This table holds calculated values of the bulk modulus, density and Young's modulus for 9 crystals of space group Imm2 that contain sulfur. The calculations were done in UPET at the PET-MAD-S 1.6 level.

| crystal | bulk modulus (GPa) | density (g/cm³) | Young's modulus (GPa) |
|---|---|---|---|
| Zn2BeS3 | 80.7 | 3.684 | 111.71 |
| Zn5SeS4 | 72.1 | 4.395 | 86.86 |
| Cu2GeSe2S | 68.8 | 5.265 | 72.06 |
| BeCd2SeS2 | 65.1 | 4.713 | 67.77 |
| Cd2HgSeS2 | 54.6 | 5.883 | 39.39 |
| Au2SnS3 | 53.8 | 7.112 | 36.02 |
| ZnHg2TeS2 | 52.4 | 6.841 | 46.31 |
| Mg3Se2S | 50.4 | 2.899 | 49.51 |
| WSnTe2S2 | 30.1 | 6.130 | 43.82 |

Crystals with a higher density mostly have a lower Young's modulus, although this is a tendency rather than a strict rule. An exception appears with Zn5SeS4 and Mg3Se2S. The Young's modulus of Zn5SeS4 is higher (86.86 GPa, against 49.51 GPa for Mg3Se2S), even though Zn5SeS4 has the higher density (4.395 g/cm³, against 2.899 g/cm³). For the density, the two extremes are Au2SnS3, at 7.112 g/cm³, and Mg3Se2S, at 2.899 g/cm³. The mean density is 4.631 g/cm³ among the 5 crystals that contain selenium and 5.942 g/cm³ among the rest.

These calculations are silent on whether the crystals can be made in practice. Several of them may exist only on paper.